The table below lists the change in volume per atom and distance to the site's neighbours of 19 point defects in crystals that contain bismuth, all calculated with PBE in Quantum ESPRESSO.

```
crystal	crystal structure	defect	change in volume (%)	mean distance to neighbours (Å)
LuBi2ClO4	P4/mmm	25% Ti	-3.32	1.9466
Li2NbBiO6	R-3	Sn-doped, cell of 40 atoms	0.95	2.0826
K2TaBiO6	Fm-3m	H-doped, cell of 30 atoms	2.38	2.1222
NbBiO4	P2/c	Zr-doped, cell of 24 atoms	2.43	2.1227
NaBiO3	R-3	Mg-doped, cell of 30 atoms	-2.56	2.2116
GaInBi2O6	R3	Cd-doped, cell of 30 atoms	-2.05	2.2225
BiFeO3	R3c	Cd-doped, cell of 30 atoms	-3.04	2.3899
K2AgBi	Cmcm	25% Ge	-2.51	2.5821
Cu3Sn2Bi	P-3m1	25% As	-2.37	2.7150
GaPt6Bi	P4/mmm	Zn-doped, cell of 32 atoms	-0.25	2.7972
NaBiF4	R-3m	Se-doped, cell of 24 atoms	7.22	2.8356
Bi7Sb	R3m	3.57% Ge	-0.85	2.8813
PtBi2	Pa-3	25% Zn	1.88	2.9049
YPtBi	half-Heusler	Ag-doped, cell of 24 atoms	-0.33	2.9696
Ga2InBi3	P3m1	12.5% Sn	2.30	2.9917
Bi	R-3m	3.12% Sn	-0.20	3.0607
InBi	P4/nmm	6.25% Sn, +0.5% biaxial strain in the (001) plane	-0.73	3.2061
Zr6CuBi2	P-62m	5.56% Hf	-0.04	3.2196
BaLiBi	P-62m	11.1% Cd	0.64	3.6345
```

The change in volume per atom does not appear to follow the distance to the site's neighbours in any clear way for this set of crystals. No crystal here exceeds Se-doped NaBiF4 in change in volume per atom, which reaches 7.22 %, and none falls below LuBi2ClO4 with 25% Ti, at -3.32 %. Zn-doped GaPt6Bi and Se-doped NaBiF4 are a near match in distance to the site's neighbours (2.7972 Å and 2.8356 Å) but not in change in volume per atom, which is -0.25 % for Zn-doped GaPt6Bi and 7.22 % for Se-doped NaBiF4.